Below are the density, lattice parameter a and formation energy of 11 crystals of space group Pmmm that contain silicon. All values were calculated with r2SCAN using the unnamed code.

```json
[
  {"crystal": "Zr3HfSi4", "density (g/cm³)": 6.47, "a (Å)": 3.9075, "formation energy (eV/atom)": -0.5353},
  {"crystal": "Ti8Si7Ge", "density (g/cm³)": 4.65, "a (Å)": 3.6496, "formation energy (eV/atom)": -0.5268},
  {"crystal": "HfTiSi2", "density (g/cm³)": 7.39, "a (Å)": 3.7596, "formation energy (eV/atom)": -0.4648},
  {"crystal": "HfTi2NbSi4", "density (g/cm³)": 6.40, "a (Å)": 3.6564, "formation energy (eV/atom)": -0.4547},
  {"crystal": "NiIr2RuSi8", "density (g/cm³)": 7.31, "a (Å)": 3.8973, "formation energy (eV/atom)": -0.4302},
  {"crystal": "TiVSi2", "density (g/cm³)": 4.75, "a (Å)": 3.4328, "formation energy (eV/atom)": -0.4203},
  {"crystal": "ZrVSi2", "density (g/cm³)": 5.34, "a (Å)": 3.6250, "formation energy (eV/atom)": -0.3256},
  {"crystal": "HfTaSi2", "density (g/cm³)": 10.50, "a (Å)": 3.6984, "formation energy (eV/atom)": -0.3210},
  {"crystal": "HfVSi2", "density (g/cm³)": 7.87, "a (Å)": 3.5799, "formation energy (eV/atom)": -0.3062},
  {"crystal": "Ta3VSi4", "density (g/cm³)": 9.77, "a (Å)": 3.5119, "formation energy (eV/atom)": -0.2418},
  {"crystal": "HfWSiGe", "density (g/cm³)": 11.81, "a (Å)": 3.4117, "formation energy (eV/atom)": -0.0279}
]
```

In most cases, the crystals whose lattice parameter a is larger have a lower formation energy. Against the tendency, NiIr2RuSi8 has a larger lattice parameter a than Ti8Si7Ge (3.8973 Å against 3.6496 Å) and still a formation energy that is higher, -0.4302 eV/atom against -0.5268 eV/atom.